This table gives the elastic constant C33 and Young's modulus of 13 crystals of three elements. Every value was computed with MACE-MPA-0 using MACE.

```json
[
  {"crystal": "CoRe6Mo", "structure": "P-6m2", "C33 (GPa)": 570.30, "Young's modulus (GPa)": 261.73},
  {"crystal": "ZrFe6Si6", "structure": "P6/mmm", "C33 (GPa)": 370.62, "Young's modulus (GPa)": 250.21},
  {"crystal": "FeNi4Pd", "structure": "P-3m1", "C33 (GPa)": 358.77, "Young's modulus (GPa)": 207.91},
  {"crystal": "Fe3Co2Pd", "structure": "P-3m1", "C33 (GPa)": 342.83, "Young's modulus (GPa)": 181.06},
  {"crystal": "ZrSiO4", "structure": "I-4m2", "C33 (GPa)": 315.41, "Young's modulus (GPa)": 173.48},
  {"crystal": "Fe4Co3Pt", "structure": "P4/mmm", "C33 (GPa)": 245.12, "Young's modulus (GPa)": 198.36},
  {"crystal": "Al4NiCu2", "structure": "R3m", "C33 (GPa)": 164.49, "Young's modulus (GPa)": 102.50},
  {"crystal": "SnPb3O6", "structure": "R-3", "C33 (GPa)": 142.99, "Young's modulus (GPa)": 124.93},
  {"crystal": "LaRhSb", "structure": "P-62m", "C33 (GPa)": 129.80, "Young's modulus (GPa)": 79.98},
  {"crystal": "LiTaO3", "structure": "R-3", "C33 (GPa)": 125.80, "Young's modulus (GPa)": 98.29},
  {"crystal": "Sr6GaN5", "structure": "P6_3/mcm", "C33 (GPa)": 118.70, "Young's modulus (GPa)": 69.99},
  {"crystal": "Mn2NiHg3", "structure": "P4/mmm", "C33 (GPa)": 94.00, "Young's modulus (GPa)": 56.10},
  {"crystal": "In2AsP", "structure": "P-4m2", "C33 (GPa)": 79.93, "Young's modulus (GPa)": 64.56}
]
```

- Elastic constant C33 and Young's modulus tend to rise together here: where the elastic constant C33 is higher, the Young's modulus is usually higher too.
- For Fe3Co2Pd (elastic constant C33 342.83 GPa, Young's modulus 181.06 GPa) and Fe4Co3Pt (elastic constant C33 245.12 GPa, Young's modulus 198.36 GPa), the tendency fails: the higher elastic constant C33 belongs to Fe3Co2Pd, yet its Young's modulus is lower.
- Values of elastic constant C33 range from 79.93 GPa for In2AsP up to 570.30 GPa for CoRe6Mo.